### Computed density of states near the Fermi level and density for a set of crystals of space group Cm that contain carbon

For 8 crystals of space group Cm that contain carbon we collect here the density of states near the Fermi level and density, obtained from calculations with PBE in GPAW 26.7.0. The mean atomic mass column needs no calculation, since it is fixed by the formula of each crystal.

```
crystal    DOS within 0.2 eV of the Fermi level (states/eV per atom)  density (g/cm³)  mean atomic mass (u)
Hf2TaVC2                                                       0.653           11.708                102.15
GePb4C3                                                        0.356            9.195                117.18
TaSi3C4                                                        0.218            6.016                 39.16
Ge3C2                                                          0.233            5.672                 48.38
Ge3C                                                           0.106            5.437                 57.48
Si2GeSnC2                                                      0.098            4.844                 45.26
Si5SnC2                                                        0.088            3.531                 35.39
Si4C                                                           0.074            2.618                 24.87
```

In this set, no crystal exceeds Hf2TaVC2 in density of states near the Fermi level (0.653 states/eV per atom), and none falls below Si4C (0.074 states/eV per atom). Crystals with a higher density of states near the Fermi level mostly show a higher density too, even if a few do not follow this pattern. Compare Ge3C2 with TaSi3C4. Although Ge3C2 has the higher density of states near the Fermi level (0.233 states/eV per atom versus 0.218 states/eV per atom), its density of 5.672 g/cm³ is lower than that of TaSi3C4, which is 6.016 g/cm³. If we separate out the 4 crystals that contain silicon, their mean density of states near the Fermi level comes to 0.119 states/eV per atom, while the rest average 0.337 states/eV per atom.